**Lattice parameter a and elastic constant C11 for a set of crystals of space group P-4m2**

Here are the lattice parameter a and elastic constant C11 I calculated for 15 crystals of space group P-4m2, using MACE-MPA-0 as implemented in MACE 0.3.16.

| crystal | a (Å) | C11 (GPa) |
|---|---|---|
| Mg3Cu8Pd | 4.922 | 159 |
| HfNbS4 | 4.335 | 121 |
| Al2Ga2Sb3As | 4.302 | 95 |
| In3AgP2Se2 | 4.251 | 82 |
| SiGe2Sn | 4.088 | 89 |
| RbScCdN2 | 4.075 | 95 |
| Si3Ge4Pb | 3.998 | 100 |
| Mg2CdP2 | 3.795 | 112 |
| Fe2Ni3Pt3 | 3.738 | 288 |
| ScZnAlC2 | 3.702 | 168 |
| RbTiCuN2 | 3.647 | 140 |
| FeCo4Ni3 | 3.543 | 273 |
| MgHgO2 | 3.441 | 145 |
| GaInN2 | 3.370 | 219 |
| WSiC2 | 3.130 | 307 |

The lattice parameter a tends to move opposite to the elastic constant C11, in the sense that crystals whose elastic constant C11 is higher mostly have a smaller lattice parameter a. Mg3Cu8Pd and RbScCdN2 go against the trend. With an elastic constant C11 of 159 GPa, Mg3Cu8Pd lies above RbScCdN2 at 95 GPa, while its lattice parameter a is larger, at 4.922 Å against 4.075 Å. The highest elastic constant C11 belongs to WSiC2 and the lowest elastic constant C11 belongs to In3AgP2Se2, with values of 307 GPa and 82 GPa.